## Calculated lattice parameter a and density: crystals of space group Pmmm that contain oxygen

The lattice parameter a and density in the following table are calculated values. They were obtained with PET-MAD-S 1.6 in UPET 0.3.1 for 8 crystals of space group Pmmm that contain oxygen.

```json
[
  {"crystal": "In4SeSO4", "a (Å)": 3.597, "density (g/cm³)": 6.1},
  {"crystal": "Zr3HfO8", "a (Å)": 3.588, "density (g/cm³)": 7.4},
  {"crystal": "HfWO4", "a (Å)": 3.048, "density (g/cm³)": 9.9},
  {"crystal": "SiGeO4", "a (Å)": 2.771, "density (g/cm³)": 5.3},
  {"crystal": "BaSrTiSnO6", "a (Å)": 4.038, "density (g/cm³)": 6.2},
  {"crystal": "Hf3GeO8", "a (Å)": 3.148, "density (g/cm³)": 8.6},
  {"crystal": "Si2GeSnO8", "a (Å)": 2.863, "density (g/cm³)": 5.6},
  {"crystal": "Sr4ZrTi3O12", "a (Å)": 3.987, "density (g/cm³)": 5.2}
]
```

No clear connection between the lattice parameter a and the density can be seen in this table. Averaged over the 3 crystals that contain germanium, the lattice parameter a comes to 2.927 Å. The other crystals average 3.652 Å. The lattice parameter a ranges from 2.771 Å for SiGeO4 to 4.038 Å for BaSrTiSnO6.